The ionisation energy, effective hole mass and mean nearest-neighbour distance shown for these 8 sheets that contain sulfur come from PBE+D3(BJ) calculations run in the unnamed plane-wave code.

| crystal | form | ionisation energy (eV) | hole mass (mₑ) | mean nearest-neighbour distance (Å) |
|---|---|---|---|---|
| WS2 | 2 layers | 5.267 | 0.878 | 2.409 |
| PtSnS4 | 3 layers | 5.963 | 0.901 | 2.429 |
| PtSnSe2S2 | 3 layers | 5.306 | 0.320 | 2.480 |
| WSeS | single layer | 5.313 | 0.469 | 2.455 |
| SnS2 | 4 layers | 6.623 | 1.896 | 2.583 |
| SnSeS | 2 layers | 6.085 | 0.450 | 2.642 |
| InS | 5 layers | 5.585 | 0.801 | 2.559 |
| ZrHf2TiS8 | 3 layers | 6.173 | 0.233 | 2.494 |

In most cases, a crystal with a higher ionisation energy also has a larger mean nearest-neighbour distance. One exception is PtSnS4. It has a higher ionisation energy than PtSnSe2S2, 5.963 eV against 5.306 eV, but a smaller mean nearest-neighbour distance, 2.429 Å against 2.480 Å. SnSeS has the largest mean nearest-neighbour distance in the table (2.642 Å). The smallest belongs to WS2 (2.409 Å).